Crystals of space group Fd-3m and their calculated Fermi velocity, density and formation energy

Calculated values of the Fermi velocity, density and formation energy for 6 crystals of space group Fd-3m are summarized below. The calculations used LDA as implemented in SIESTA 5.4.2.

| crystal | mean Fermi velocity (×10⁵ m/s) | density (g/cm³) | formation energy (eV/atom) |
|---|---|---|---|
| LiCd | 10.64 | 5.856 | −0.295 |
| LiGa | 4.89 | 4.530 | −0.386 |
| TaW | 7.30 | 18.773 | −0.091 |
| VW | 5.49 | 13.830 | −0.093 |
| LiIn | 6.11 | 5.385 | −0.350 |
| LiZn | 10.56 | 4.660 | −0.191 |

In general, the formation energy is higher where the density is higher, with some exceptions. Compared with LiZn, LiCd has a higher density (5.856 g/cm³ versus 4.660 g/cm³) but a formation energy that is lower (−0.295 eV/atom versus −0.191 eV/atom), contrary to the general tendency. Among these crystals, TaW has the highest density, 18.773 g/cm³, and LiGa the lowest, 4.530 g/cm³.